Calculated basal-plane phonon-limited electron mobility at 300 K, lattice parameter c and longitudinal speed of sound of crystals of space group R-3m that contain selenium

For 6 crystals of space group R-3m that contain selenium we calculated the basal-plane phonon-limited electron mobility at 300 K, lattice parameter c and longitudinal speed of sound with PBEsol, using Quantum ESPRESSO. The results are collected in the table below. Mobilities combine HSE06 bands (VASP) with GGA electron–phonon couplings (Quantum ESPRESSO).

```
crystal  basal-plane phonon-limited electron mobility at 300 K (cm²/(V s))    c (Å)  longitudinal speed of sound (km/s)
MgZnSe2                                                                174  18.5862                                 4.7
MgCdSe2                                                                163  19.2007                                 4.5
MgPbSe2                                                                 61  20.3036                                 3.9
NaYSe2                                                                  41  20.6905                                 4.1
NaInSe2                                                                 88  20.8608                                 3.8
NaSbSe2                                                                243  21.0204                                 3.8
```

Averaged over the 3 crystals that contain sodium, the longitudinal speed of sound is 3.9 km/s. For the other crystals the mean is 4.4 km/s. In general, the lattice parameter c tends to be smaller where the longitudinal speed of sound is higher. The comparison of NaYSe2 with MgPbSe2 runs counter to this trend. Although NaYSe2 has the higher longitudinal speed of sound of the two (4.1 km/s against 3.9 km/s), its lattice parameter c is larger (20.6905 Å against 20.3036 Å).